Below are band gap and mean nearest-neighbour distance of 7 crystals of space group C2/m. All values come from LAK calculations in VASP 6.6.1.

| crystal | band gap (eV) | mean nearest-neighbour distance (Å) |
|---|---|---|
| HfSi3O8 | 4.3 | 1.81 |
| Ti2SiGeO8 | 1.7 | 1.85 |
| Hf2SiGeO8 | 2.4 | 1.87 |
| Zr2SiGeO8 | 2.0 | 1.88 |
| Mo6C5 | 0.0 | 2.08 |
| HfTa4C5 | 0.0 | 2.24 |
| WMo5 | 0.0 | 2.76 |

Down the group, the band gap grows steadily: Ti2SiGeO8 1.7 eV, Zr2SiGeO8 2.0 eV, Hf2SiGeO8 2.4 eV. Crystals with a larger mean nearest-neighbour distance mostly have a smaller band gap. The trend does not hold for Hf2SiGeO8 and Ti2SiGeO8. With 1.87 Å against 1.85 Å, the mean nearest-neighbour distance of Hf2SiGeO8 is larger, while its band gap, 2.4 eV against 1.7 eV, is larger. Averaged over the 4 crystals that contain oxygen, the band gap is 2.6 eV. For the rest it is 0.0 eV. These results say nothing about whether each crystal can be made, and some of them exist only as calculated structures.